The following 6 crystals of space group C2/m that contain chlorine were calculated with PBE in VASP 6.6.1. The table gives their band gap and effective hole mass. Mean atomic masses are taken from the chemical formulas, not from the calculations.

```
crystal     band gap (eV)  mean atomic mass (u)  hole mass (mₑ)
Sr2SiN2Cl2            2.6                  43.2            2.04
K4NaCl5               5.0                  35.7            1.75
SiPb2N2Cl2            2.5                  77.3            1.31
CsRbLi4Cl6            5.2                  38.2            1.28
Sr2P2CCl2             1.6                  45.7            0.85
Bi4PClO4              0.5                  96.6            0.56
```

In general, a larger band gap goes with a lower mean atomic mass in this table. SiPb2N2Cl2 is an exception to this: its band gap is larger than that of Sr2P2CCl2 (2.5 eV against 1.6 eV), yet its mean atomic mass is higher (77.3 u against 45.7 u). Of the crystals in the table, CsRbLi4Cl6 has the largest band gap, at 5.2 eV, and Bi4PClO4 has the smallest band gap, at 0.5 eV.